Table of electron affinity, ionisation energy and minimum direct gap for single layers

The table lists the electron affinity, ionisation energy and minimum direct gap of 14 single layers, calculated with PBEsol+D3(BJ) in VASP. Structure relaxation was done separately, with PBE+D3(BJ), before these calculations.

| crystal | electron affinity (eV) | ionisation energy (eV) | minimum direct gap (eV) |
|---|---|---|---|
| AlOF | 2.267 | 8.0 | 5.72 |
| SnSeS | 5.263 | 6.1 | 1.02 |
| As | 3.885 | 4.1 | 0.26 |
| GeP | 4.022 | 5.6 | 1.73 |
| SnS2 | 5.242 | 6.7 | 1.77 |
| GaSe | 3.908 | 5.9 | 2.07 |
| Bi2Te3 | 4.400 | 5.4 | 1.25 |
| BiI3 | 3.986 | 6.5 | 2.61 |
| Bi3SbTe3Se3 | 4.820 | 5.3 | 0.83 |
| H3OF | 1.644 | 8.8 | 7.20 |
| GeAsSe | 3.814 | 5.7 | 1.89 |
| P | 4.234 | 4.9 | 0.70 |
| InSe | 4.415 | 6.0 | 1.69 |
| As4Se3S3 | 4.484 | 5.3 | 0.93 |

Crystals with a larger minimum direct gap tend to have a higher ionisation energy as well. The trend does not hold for GeP compared with SnSeS. With a minimum direct gap of 1.73 eV against 1.02 eV, GeP still has the lower ionisation energy, 5.6 eV against 6.1 eV. GaSe and SnS2 also depart from the trend. The minimum direct gap of GaSe is larger, 2.07 eV compared with 1.77 eV, but its ionisation energy of 5.9 eV is lower than the 6.7 eV of SnS2. Averaged over the 3 crystals that contain arsenic, the ionisation energy is 5.0 eV, against 6.3 eV for the rest.